# Crystals that contain titanium: Drude plasma energy, product of resistivity and mean free path and elastic constant C12

Here are 12 crystals that contain titanium, each with its Drude plasma energy, product of resistivity and mean free path and elastic constant C12. None of these numbers is measured. They come from PBE calculations that I ran in VASP.

| crystal | structure | Drude plasma energy (eV) | resistivity × mean free path (×10⁻¹⁶ Ω m²) | C12 (GPa) |
|---|---|---|---|---|
| TiMo2 | I4/mmm | 6.1 | 7.70 | 98.2 |
| HfTi2N3 | I4/mmm | 6.5 | 8.09 | 196.2 |
| TiNbB2 | P4/mmm | 6.1 | 9.25 | 180.6 |
| TiZn3 | Cu3Au type | 4.7 | 9.35 | 87.0 |
| TiNbC2 | P4/mmm | 5.9 | 9.64 | 176.0 |
| TiTaCu2 | Heusler | 3.5 | 11.11 | 151.3 |
| TiAlN2 | P-4m2 | 3.7 | 12.13 | 94.2 |
| TiH2 | I4/mmm | 3.1 | 14.94 | 106.0 |
| TiCo2Sn | Heusler | 2.7 | 26.91 | 128.4 |
| Hf2TiC3 | I4/mmm | 3.2 | 29.48 | 135.9 |
| TiPd3 | Cu3Au type | 2.6 | 31.49 | 137.1 |
| TiWC | P3m1 | 1.6 | 46.55 | 159.6 |

Of all the crystals in the table, HfTi2N3 has the highest elastic constant C12, 196.2 GPa. The lowest elastic constant C12, 87.0 GPa, belongs to TiZn3. There is no obvious pattern connecting the elastic constant C12 with the Drude plasma energy in this set.